**Crystals of space group P3m1: longitudinal speed of sound and estimated Vickers hardness**

Table of longitudinal speed of sound and estimated Vickers hardness for 17 crystals of space group P3m1. The calculations were done in Quantum ESPRESSO 7.5 with PBEsol.

```json
[
  {"crystal": "InB2AsP2", "longitudinal speed of sound (km/s)": 5.7, "estimated Vickers hardness (GPa)": 6.43},
  {"crystal": "GaAlSb2", "longitudinal speed of sound (km/s)": 4.3, "estimated Vickers hardness (GPa)": 4.42},
  {"crystal": "AlGaIn2Sb4", "longitudinal speed of sound (km/s)": 3.8, "estimated Vickers hardness (GPa)": 3.51},
  {"crystal": "Al4AsP3", "longitudinal speed of sound (km/s)": 7.2, "estimated Vickers hardness (GPa)": 6.45},
  {"crystal": "AlIn2Sb3", "longitudinal speed of sound (km/s)": 3.8, "estimated Vickers hardness (GPa)": 3.48},
  {"crystal": "Al2SbP", "longitudinal speed of sound (km/s)": 5.6, "estimated Vickers hardness (GPa)": 5.21},
  {"crystal": "AlGaSbP", "longitudinal speed of sound (km/s)": 5.2, "estimated Vickers hardness (GPa)": 5.57},
  {"crystal": "SiGe", "longitudinal speed of sound (km/s)": 6.3, "estimated Vickers hardness (GPa)": 8.57},
  {"crystal": "AlGaPN", "longitudinal speed of sound (km/s)": 6.8, "estimated Vickers hardness (GPa)": 7.78},
  {"crystal": "SiGe2Sn3", "longitudinal speed of sound (km/s)": 4.1, "estimated Vickers hardness (GPa)": 4.12},
  {"crystal": "SiGe3", "longitudinal speed of sound (km/s)": 5.5, "estimated Vickers hardness (GPa)": 7.61},
  {"crystal": "Al2PN", "longitudinal speed of sound (km/s)": 8.3, "estimated Vickers hardness (GPa)": 8.41},
  {"crystal": "AlBAs2", "longitudinal speed of sound (km/s)": 6.3, "estimated Vickers hardness (GPa)": 8.99},
  {"crystal": "B2PN", "longitudinal speed of sound (km/s)": 12.3, "estimated Vickers hardness (GPa)": 29.09},
  {"crystal": "GaB2P3", "longitudinal speed of sound (km/s)": 8.1, "estimated Vickers hardness (GPa)": 12.69},
  {"crystal": "AlInSbP", "longitudinal speed of sound (km/s)": 4.5, "estimated Vickers hardness (GPa)": 3.89},
  {"crystal": "Ga2In4As3P3", "longitudinal speed of sound (km/s)": 4.6, "estimated Vickers hardness (GPa)": 4.80}
]
```

If we group the 3 crystals that contain nitrogen on their own, their longitudinal speed of sound averages 9.1 km/s. The others average 5.4 km/s. Estimated Vickers hardness and longitudinal speed of sound tend to go up together here: where the estimated Vickers hardness is higher, the longitudinal speed of sound is mostly higher as well. SiGe and Al4AsP3 don't fit this. The estimated Vickers hardness of SiGe is higher (8.57 GPa vs. 6.45 GPa), but its longitudinal speed of sound of 6.3 km/s is lower than the 7.2 km/s of Al4AsP3.